## Results on band gaps for crystals of four elements

So far, 7 crystals of four elements have been calculated with PBE in Quantum ESPRESSO 7.5, and their band gaps are listed in the table. As input, the calculations used structures previously relaxed with PBEsol. Only the mean atomic mass does not come from the calculations, since it follows directly from the formula. Measured band gaps are usually larger than those calculated with PBE. Whether each of these crystals can actually be made is not shown by such calculations. Some of them exist only on paper.

| crystal | structure | mean atomic mass (u) | band gap (eV) |
|---|---|---|---|
| TiNbMoSi6 | P2 | 45 | 0.000 |
| RbInCu2O4 | Amm2 | 49 | 0.000 |
| ZrHf2TiO8 | C222 | 52 | 3.086 |
| Sr2HfPbO6 | P4/mmm | 66 | 1.996 |
| TaCu3As2I2 | Cmm2 | 97 | 0.463 |
| RbLi2BiI6 | Fm-3m | 107 | 2.379 |
| SrHfPt2Bi2 | R3m | 179 | 0.000 |

As far as this table goes, knowing the mean atomic mass says little about the band gap.